Each row gives the density of states near the Fermi level and defect formation energy of one of 10 point defects in crystals that contain tellurium, as calculated with LDA in VASP 6.6.1.

```
crystal,crystal structure,defect,DOS within 0.4 eV of the Fermi level (states/eV per atom),defect formation energy (eV)
Cr2Te3,R-3,"Cr vacancy (7-fold site), cell of 29 atoms",0.622,-0.2
CoPdTe4,P2/m,"Te vacancy (next to 2 Co and 1 Pd), −1.6% biaxial strain in the (001) plane, cell of 23 atoms",0.509,2.0
PdTeSe,P3m1,"Pd vacancy, cell of 26 atoms",0.440,1.6
PdPTe,Cm,"H interstitial, cell of 25 atoms",0.391,0.1
GaInTe2,R-3m,"Ga vacancy, cell of 27 atoms",0.353,0.2
Bi2TeO2,I4/mmm,"Bi vacancy, cell of 24 atoms",0.327,3.2
ZrSnTe,P4/nmm,"Te-on-Zr antisite, cell of 24 atoms",0.321,3.9
GaAuTe2,P3m1,"Ga interstitial, cell of 37 atoms",0.316,0.2
CdPbTe2,R-3m,"Te-on-Cd antisite, cell of 28 atoms",0.275,1.3
Li5ScTeN2,P4/mmm,"Sc interstitial, cell of 37 atoms",0.202,-0.7
```

No clear link between density of states near the Fermi level and defect formation energy appears here. The Te-on-Zr antisite in ZrSnTe (density of states near the Fermi level 0.321 states/eV per atom) and the Ga interstitial in GaAuTe2 (density of states near the Fermi level 0.316 states/eV per atom) are close in density of states near the Fermi level but differ clearly in defect formation energy, 3.9 eV against 0.2 eV. Defect formation energy ranges from −0.7 eV for the Sc interstitial in Li5ScTeN2 to 3.9 eV for the Te-on-Zr antisite in ZrSnTe.

The energies are for neutral defects, with the pure elements as the source and sink of atoms.